**Calculated density and mean nearest-neighbour distance for crystals that contain tellurium**

The table lists density and mean nearest-neighbour distance for 15 crystals that contain tellurium, all calculated with vdW-DF-cx in VASP 6.6.1.

| crystal | structure | density (g/cm³) | mean nearest-neighbour distance (Å) |
|---|---|---|---|
| Pt3Te5Se | R3 | 10.117 | 2.649 |
| Hg2TeSe | P4/mmm | 9.903 | 2.936 |
| Bi2Te2S | R-3m | 7.598 | 3.011 |
| CrAgTe2 | P-3m1 | 7.464 | 2.812 |
| BiSbTe2 | P3m1 | 7.445 | 3.067 |
| MoTeS | R3m | 6.808 | 2.520 |
| Ge2As2Te5 | P-3m1 | 6.369 | 2.901 |
| ZnPbTe2 | P3m1 | 6.138 | 2.755 |
| BeTe | rock salt | 5.938 | 2.673 |
| BeTe | NiAs type | 5.917 | 2.677 |
| In4TeSe2S | P3m1 | 5.384 | 2.676 |
| Zn2TeS | R3m | 5.074 | 2.410 |
| BeTe | zinc blende | 5.043 | 2.445 |
| Zn5TeS4 | R3m | 4.585 | 2.353 |
| Al4TeSe2S | P3m1 | 3.474 | 2.481 |

On the whole, a higher density went with a larger mean nearest-neighbour distance in this table. Pt3Te5Se and Ge2As2Te5 did not fit the tendency. Pt3Te5Se had the higher density, 10.117 g/cm³ against 6.369 g/cm³, and still the smaller mean nearest-neighbour distance, 2.649 Å against 2.901 Å. The density ranged from 3.474 g/cm³ for Al4TeSe2S to 10.117 g/cm³ for Pt3Te5Se. Crystals that contain sulfur, 6 in all, averaged 5.487 g/cm³ in density, against 7.148 g/cm³ for the remaining ones.